# Point defects in crystals that contain palladium: density of states near the Fermi level, distance to the site's neighbours and substitution energy

Listed below are the density of states near the Fermi level, distance to the site's neighbours and substitution energy of 16 point defects in crystals that contain palladium. All values were calculated with PBEsol using VASP.

| crystal | crystal structure | defect | DOS within 0.4 eV of the Fermi level (states/eV per atom) | mean distance to neighbours (Å) | substitution energy (eV) |
|---|---|---|---|---|---|
| CuPd | CsCl type | Sn-doped, cell of 32 atoms | 0.7 | 2.626 | -2.04 |
| HgPd | P4/mmm | Al-doped, cell of 32 atoms | 0.3 | 2.816 | -1.11 |
| CoNiPdSi6 | P3m1 | Pt-doped, cell of 36 atoms | 0.2 | 2.469 | -0.15 |
| LiPd | CsCl type | Pt-doped, cell of 32 atoms | 0.3 | 2.540 | -0.13 |
| SrGa2CdPd | Cmme | Mg-doped, cell of 30 atoms | 0.5 | 2.952 | 0.01 |
| InPd5As | P4/mmm | Pt-doped, cell of 28 atoms | 0.2 | 2.828 | 0.16 |
| PdSbSe | P2_13 | Br-doped, cell of 24 atoms | 0.4 | 2.727 | 0.30 |
| Pd6SiGe2 | P-6 | As-doped, cell of 27 atoms | 0.2 | 2.532 | 0.39 |
| PdIrGe | P4/nmm | Ru-doped, cell of 24 atoms | 0.7 | 2.673 | 0.43 |
| TiPdSi2 | Pmn2_1 | Ge-doped, cell of 32 atoms | 0.5 | 2.698 | 0.43 |
| PdTe2 | CdI2 type | P-doped, cell of 27 atoms | 0.4 | 2.449 | 0.80 |
| Li2ZnPd4Sn | R-3m | Ag-doped, cell of 32 atoms | 0.4 | 2.714 | 1.13 |
| LaCu4Pd | R3m | In-doped, cell of 24 atoms | 0.4 | 2.844 | 1.20 |
| NiPd2PtSi2 | P-4m2 | Au-doped, cell of 24 atoms | 0.5 | 2.675 | 1.35 |
| Cd3Pd | Cu3Au type | Co-doped, cell of 32 atoms | 0.4 | 2.905 | 1.85 |
| NiPdSi | P-62m | Sb-doped, cell of 27 atoms | 0.2 | 2.490 | 2.00 |

Sb-doped NiPdSi has the highest substitution energy of the table, 2.00 eV, and Sn-doped CuPd the lowest, -2.04 eV. No clear relation between the substitution energy and the distance to the site's neighbours is seen in this table.

Defect energies are given for neutral defects, with atoms exchanged with the pure elements.